The table lists change in volume per atom and substitution energy for 7 point defects in crystals that contain selenium. All values were calculated with PBE in VASP 6.6.1.

```
crystal	crystal structure	defect	change in volume (%)	substitution energy (eV)
ZnHgTeSe	R3m	In-doped, cell of 28 atoms	2.60	0.427
Cu3Se2	P-42_1m	Te-doped, cell of 30 atoms	1.44	0.284
NbCu3Se4	P-43m	Te-doped, cell of 32 atoms	0.87	0.487
ZnCdSeS	P3m1	As-doped, cell of 32 atoms	0.77	2.212
Cd3SeS2	P3m1	Al-doped, cell of 36 atoms	-0.34	0.114
CdPbTeSe	R3m	Sb-doped, cell of 28 atoms	-0.42	1.243
PtTeSe	P-3m1	Rh-doped, cell of 24 atoms	-0.50	-0.110
```

The change in volume per atom and the substitution energy show no clear relation in this table. The defect energies refer to the pure elements as the source and sink of atoms. The defects carry no charge.